We report the Poisson's ratio, refractive index and static permittivity of 9 crystals that contain oxygen, calculated at the PBEsol level with the unnamed code.

| crystal | structure | Poisson's ratio | long-wavelength refractive index | static relative permittivity |
|---|---|---|---|---|
| ThZrTiO6 | Cm | 0.3242 | 2.2 | 35.35 |
| SnSiO4 | F-43m | 0.4057 | 1.5 | 4.43 |
| ThZr2O6 | C2/m | 0.3234 | 2.1 | 18.02 |
| Ba2TiSnO6 | Fm-3m | 0.2415 | 2.3 | 32.15 |
| La2ScAlO6 | C2/m | 0.2916 | 2.2 | 29.27 |
| BaSO4 | Cmcm | 0.3406 | 1.6 | 7.13 |
| ZrO2 | P4_2/nmc | 0.3260 | 2.4 | 51.75 |
| CdSbO3 | R3 | 0.3708 | 2.5 | 34.52 |
| InPO4 | I4_1/amd | 0.3200 | 1.9 | 10.12 |

In this table, the Poisson's ratio and the refractive index show no clear relation. With almost equal Poisson's ratios of 0.3260 and 0.3200, ZrO2 and InPO4 still differ clearly in refractive index: 2.4 against 1.9. In this set, the Poisson's ratio spans 0.2415 (Ba2TiSnO6) to 0.4057 (SnSiO4). Whether each of these crystals can actually be made is not settled by such calculations, and some are known only on paper.